# Point defects in crystals that contain nitrogen: gap between filled and empty levels and maximum atomic spin moment

The values below are calculated, not measured. They give the gap between filled and empty levels and maximum atomic spin moment of 8 point defects in crystals that contain nitrogen, from LDA runs in CP2K. The atomic positions and cells had been relaxed with r2SCAN before these runs.

| crystal | crystal structure | defect | gap between filled and empty levels (eV) | max. spin moment of an atom (μB) |
|---|---|---|---|---|
| GaAlN2 | Cm | Ga vacancy (site 1 of 3), cell of 35 atoms | 0.23 | 0.68 |
| Sc2AlGaN4 | I-4 | N interstitial, cell of 33 atoms | 0.21 | 0.35 |
| Ge2SiN4 | I-42d | B-doped, cell of 28 atoms | 0.00 | 0.13 |
| Al2Ga2InN5 | R3m | N vacancy (next to 3 Ga and 1 In), cell of 29 atoms | 0.00 | 0.20 |
| NaNO2 | Imm2 | F-doped, cell of 32 atoms | 0.70 | 0.71 |
| ZnSiN2 | Pna2_1 | In-doped, cell of 32 atoms | 0.00 | 0.16 |
| ScAl2GaN4 | Pm | Cd-doped, cell of 32 atoms | 0.00 | 0.18 |
| BN | – | 25% Si, sheet | 0.67 | 0.76 |

As a rule, the gap between filled and empty levels is larger where the maximum atomic spin moment is larger. The rule does not always hold. Among the departures from this tendency is BN with 25% Si. Its maximum atomic spin moment of 0.76 μB exceeds the 0.71 μB of F-doped NaNO2, whereas its gap between filled and empty levels (0.67 eV) is smaller than the 0.70 eV found for F-doped NaNO2.